Each row holds one of 7 crystals that contain sodium, together with its effective electron mass and effective hole mass. The values come from r2SCAN calculations run in the unnamed plane-wave code. All structures were first relaxed with PBE, and these relaxed structures were used here.

```
crystal                electron mass (mₑ)  hole mass (mₑ)
Na4SiGeS4O2 (Cm)                      0.5            1.83
NaCa2LaTi4O12 (P-42m)                 0.7            1.77
Na4MgTe2Br2 (I4/mmm)                  0.3            0.56
Na2AgBi3S6 (C2/m)                     0.3            0.51
Na4SiGeS5O (Cm)                       0.6            1.30
NaLaTi4Pb2O12 (P-42m)                 0.7            1.16
Na4MgTe2BrCl (I4mm)                   0.3            0.55
```

At the top end of the effective hole mass range stands Na4SiGeS4O2 with 1.83 mₑ. The bottom end is Na2AgBi3S6 with 0.51 mₑ. On the whole, effective electron mass follows effective hole mass: where the effective hole mass is larger, the effective electron mass tends to be larger. Against this tendency, Na4SiGeS4O2 has a larger effective hole mass than NaLaTi4Pb2O12 (1.83 mₑ against 1.16 mₑ) but a smaller effective electron mass (0.5 mₑ against 0.7 mₑ). The 4 crystals that contain oxygen have a mean effective hole mass of 1.52 mₑ. For the others, the mean is 0.54 mₑ.